**Calculated density and volume per atom for crystals that contain lithium**

This page collects the calculated density and volume per atom of 11 crystals that contain lithium, obtained with MACE-MPA-0 in MACE 0.3.16. Mean atomic masses come from the formulas, not from the calculations.

| crystal | structure | mean atomic mass (u) | density (g/cm³) | volume per atom (Å³) |
|---|---|---|---|---|
| NaLiCdSiO4 | Pmm2 | 29 | 4.3 | 11.2 |
| Li2Pd3SO8 | R-3m | 35 | 5.0 | 11.6 |
| NaLiSe | half-Heusler | 36 | 2.6 | 22.9 |
| Li2AgP | Cmcm | 38 | 3.8 | 16.9 |
| Li2NbBiO6 | P4/m | 41 | 5.4 | 12.6 |
| BaLi2S2 | P-3m1 | 43 | 3.1 | 23.2 |
| LiAgS2 | Pnnm | 45 | 3.9 | 19.1 |
| Li2HfWO6 | C2 | 47 | 6.1 | 12.9 |
| Sr2LiGe3 | Pnnm | 67 | 4.4 | 25.5 |
| LiAg2Sb | Heusler | 86 | 7.5 | 19.1 |
| LiAuTe4 | P2/c | 119 | 6.6 | 30.2 |

The volume per atom ranges from 11.2 Å³ for NaLiCdSiO4 to 30.2 Å³ for LiAuTe4. Where the mean atomic mass is higher, the volume per atom is usually larger too. Li2HfWO6 and NaLiSe are an exception. With 47 u against 36 u, Li2HfWO6 has the higher mean atomic mass, yet its volume per atom of 12.9 Å³ is smaller than the 22.9 Å³ of NaLiSe. LiAg2Sb also deviates. Its mean atomic mass of 86 u is higher than the 43 u of BaLi2S2, but its volume per atom of 19.1 Å³ is smaller than the 23.2 Å³ of BaLi2S2.